Crystals that contain oxygen: Young's modulus, bulk modulus and band gap from calculation

We calculated the Young's modulus, bulk modulus and band gap of 9 crystals that contain oxygen using PBE as implemented in VASP 6.6.1. The table below collects the values.

```
crystal,structure,Young's modulus (GPa),bulk modulus (GPa),band gap (eV)
Ba2CaPbO,P4/mmm,61,37.87,0.0
HgReO3,cubic perovskite,187,215.42,0.0
Eu3CdO4,Pm-3m,126,96.28,0.0
MgZnRh4O8,F-43m,152,172.49,0.8
Li2LuInO4,I-4m2,111,92.29,2.5
ZrTiPb2O6,Cm,77,100.99,2.8
ZrHfPb2O6,Cm,148,123.81,3.1
BaBe3O4,P-62c,191,132.32,4.3
Si3CO8,C2,102,33.89,5.8
```

Knowing the band gap of a crystal here said little about its bulk modulus.

Band gaps calculated with PBE are usually smaller than measured ones. Whether every one of these crystals could be made was not something the calculations could answer. Some were known only on paper.